Calculated lattice parameter a and density of states near the Fermi level for crystals with the zinc-blende structure

We calculated the lattice parameter a and density of states near the Fermi level of 10 crystals with the zinc-blende structure with PBEsol, using Quantum ESPRESSO 7.5, and the results are collected in the table.

| crystal | a (Å) | DOS within 0.2 eV of the Fermi level (states/eV per atom) |
|---|---|---|
| NiN | 4.265 | 0.88 |
| PtS | 5.337 | 0.88 |
| AgSe | 5.834 | 0.85 |
| AgTe | 6.205 | 0.81 |
| ZrAs | 5.991 | 0.69 |
| TaN | 4.714 | 0.63 |
| RuN | 4.497 | 0.62 |
| MoC | 4.643 | 0.60 |
| BiP | 6.411 | 0.46 |
| HfN | 4.867 | 0.32 |

In this set, the lattice parameter a does not follow the density of states near the Fermi level in any recognisable way.